### Band gap and formation energy of crystals of four elements

We calculated band gap and formation energy for 9 crystals of four elements with PBEsol, using VASP. The table gives the results. The mean atomic mass column follows directly from each formula and was not calculated.

| crystal | structure | band gap (eV) | mean atomic mass (u) | formation energy (eV/atom) |
|---|---|---|---|---|
| Na8Ti3SnO12 | C2 | 2.958 | 26.59 | -2.3092 |
| KBaI2Br | P4/mmm | 3.211 | 102.03 | -1.7894 |
| TaPb2BiO6 | I4/m | 1.268 | 90.03 | -1.7792 |
| Sc2GeSeS3 | Imm2 | 0.174 | 48.24 | -1.3347 |
| Lu2VAsS8 | I-4m2 | 0.670 | 61.02 | -0.9731 |
| Y2Fe3CoB4 | C222 | 0.000 | 44.75 | -0.5301 |
| W3MoSi7Ge | Cm | 0.000 | 76.39 | -0.4273 |
| Al2Ni2CuAg | Amm2 | 0.000 | 57.13 | -0.1413 |
| LaGdRu6Sn4 | P6/mmm | 0.000 | 114.78 | -0.1305 |

In most cases, the formation energy decreases as the band gap increases. KBaI2Br departs from this. Its band gap is larger than that of Na8Ti3SnO12 (3.211 eV against 2.958 eV), yet its formation energy is higher (-1.7894 eV/atom against -2.3092 eV/atom).